The table below lists the volume per atom and density of 9 crystals that contain copper. All values were calculated with SCAN in VASP 6.6.1.

```
crystal                volume per atom (Å³)  density (g/cm³)
Al3Cu2 (P-3m1)                        14.27              4.8
VCuO3 (R-3)                            9.83              5.5
LiZr4CuSb6 (I-42m)                    22.14              7.3
Ti2Al2Cu2PtRh (P-4m2)                 13.76              8.7
CuRh (WC type)                        12.69             10.9
Cu3Au (Cu3Au type)                    12.72             12.6
Ta4Co7Cu (C2/m)                       12.27             13.5
CuPt (NiAs type)                      14.69             14.6
CuPt2 (I4/mmm)                        13.66             18.4
```

We find no clear connection between volume per atom and density among these crystals. Density can be written as the mean atomic mass divided by the volume per atom. Using u for the mass and Å³ for the volume, the density in g/cm³ is this ratio times 1.6605.